### Crystals that contain tin: mean nearest-neighbour distance and product of resistivity and mean free path

We calculated the mean nearest-neighbour distance and product of resistivity and mean free path of 6 crystals that contain tin. The method was PBEsol, and the program was VASP 6.6.1. The mean atomic mass is given for reference. It is obtained from the formula, not from the calculations.

```
crystal             mean nearest-neighbour distance (Å)  mean atomic mass (u)  resistivity × mean free path (×10⁻¹⁶ Ω m²)
Au2Sn (I4/mcm)                                    2.786                170.88                                      12.071
InAu2Sn (P3m1)                                    2.756                156.87                                      10.172
In2Au2SnSb (P-4m2)                                2.865                144.01                                      13.242
InAgSn (Imm2)                                     3.025                113.80                                       9.036
Sn5C (P3m1)                                       2.519                100.93                                      39.353
InNi3Sn2 (P6/mmm)                                 2.602                 88.05                                      16.747
```

Of all crystals listed, Sn5C has the largest product of resistivity and mean free path (39.353 ×10⁻¹⁶ Ω m²). InAgSn has the smallest product of resistivity and mean free path (9.036 ×10⁻¹⁶ Ω m²). In this table, the mean nearest-neighbour distance mostly falls as the product of resistivity and mean free path rises. A few crystals may depart from this.

The trend does not hold for In2Au2SnSb and InAu2Sn. In2Au2SnSb has a larger product of resistivity and mean free path than InAu2Sn (13.242 ×10⁻¹⁶ Ω m² and 10.172 ×10⁻¹⁶ Ω m²). Its mean nearest-neighbour distance of 2.865 Å is still larger than the 2.756 Å of InAu2Sn. Splitting the table helps here. The 3 crystals that contain gold average 11.828 ×10⁻¹⁶ Ω m² in product of resistivity and mean free path, and the rest average 21.712 ×10⁻¹⁶ Ω m².